## Calculated minimum direct gaps for crystals of three elements

Using VASP 6.6.1 at the G0W0@PBEsol level, we calculated the minimum direct gaps of 16 crystals of three elements. The values are listed below. Structural relaxation was done beforehand, with PBEsol. Note the mean atomic mass column: it comes straight from the formula rather than from the calculations.

```
crystal,structure,minimum direct gap (eV),mean atomic mass (u)
Hf3SiO8,Cmmm,4.526,57.6
Mg3CdO4,Pm-3m,4.934,31.2
ZrSiC2,R3m,1.423,35.8
SrZrO3,cubic perovskite,5.370,45.4
LiHF2,R-3m,12.692,11.5
NaSrP,P-62m,2.102,47.2
Mg3ZnO4,Pm-3m,5.539,25.3
YTaO4,P2/c,6.277,55.6
LiAlH4,I4_1/a,5.476,6.3
BaIBr,half-Heusler,6.013,114.7
GaInO3,R3m,2.961,46.5
AlB3P4,P-43m,1.523,22.9
NaNO3,R-3c,7.474,17.0
ZrHfO4,Pc,5.957,55.6
Mg2PCl,R3m,1.161,28.8
NaAgBr2,P4/mmm,4.205,72.7
```

For this set of crystals, the mean atomic mass neither rises nor falls consistently with the minimum direct gap. Although the minimum direct gap of BaIBr (6.013 eV) is almost equal to that of ZrHfO4 (5.957 eV), their mean atomic masses differ clearly, at 114.7 u and 55.6 u.